**A table of effective electron mass, band gap and elastic constant C11 for crystals that contain magnesium**

The table below lists the effective electron mass, band gap and elastic constant C11 of 10 crystals that contain magnesium, all calculated with PBEsol in the unnamed plane-wave code.

```
crystal     structure  electron mass (mₑ)  band gap (eV)  C11 (GPa)
CaMg2Bi2        P-3m1               0.041            0.5       72.1
MgCdSn2P4         I-4               0.086            0.9       86.8
Mg4As2Te        P-6m2               0.115            0.7       61.6
Mg2GaAgTe4      I-42m               0.120            1.2       53.3
MgTe3         P-42_1m               0.156            0.4       67.8
MgGeAsN          P3m1               0.275            0.9      156.8
CaMg2As2        P-3m1               0.365            1.1      107.1
Mg2GeO4         P-3m1               0.370            3.4      170.4
Mg2Pd3O8       P6_3mc               1.348            0.8      272.3
MgMoO4         I4_1/a               1.462            2.4      173.1
```

In most rows, effective electron mass and elastic constant C11 move together: a larger effective electron mass usually comes with a higher elastic constant C11. Mg2GaAgTe4 and CaMg2Bi2 do not fit the pattern. The effective electron mass of Mg2GaAgTe4, 0.120 mₑ, is larger than that of CaMg2Bi2, 0.041 mₑ, but its elastic constant C11 is lower: 53.3 GPa versus 72.1 GPa. Splitting the table helps: the 3 entries that contain oxygen average 205.3 GPa in elastic constant C11, the remaining ones 86.5 GPa.